All 7 crystals that contain nitrogen in the table were run with optB88-vdW in SIESTA, and the columns give volume per atom and estimated Vickers hardness.

| crystal | structure | volume per atom (Å³) | estimated Vickers hardness (GPa) |
|---|---|---|---|
| B2PN | P-4m2 | 8.95 | 31.4 |
| GaBN2 | R3m | 8.90 | 18.8 |
| Al3InN4 | P-43m | 11.94 | 14.5 |
| GaN | zinc blende | 11.87 | 14.3 |
| Al4PN3 | Cm | 13.04 | 12.3 |
| AlIn3N4 | P-43m | 14.76 | 8.9 |
| InN | zinc blende | 16.33 | 7.7 |

- The highest estimated Vickers hardness in the table belongs to B2PN at 31.4 GPa, and the lowest to InN at 7.7 GPa.
- By and large, the volume per atom is smaller for crystals whose estimated Vickers hardness is higher.
- B2PN goes against this: its estimated Vickers hardness is higher than that of GaBN2 (31.4 GPa against 18.8 GPa), yet its volume per atom is larger, 8.95 Å³ against 8.90 Å³.
- The 3 crystals that contain indium have a mean estimated Vickers hardness of 10.4 GPa, the others one of 19.2 GPa.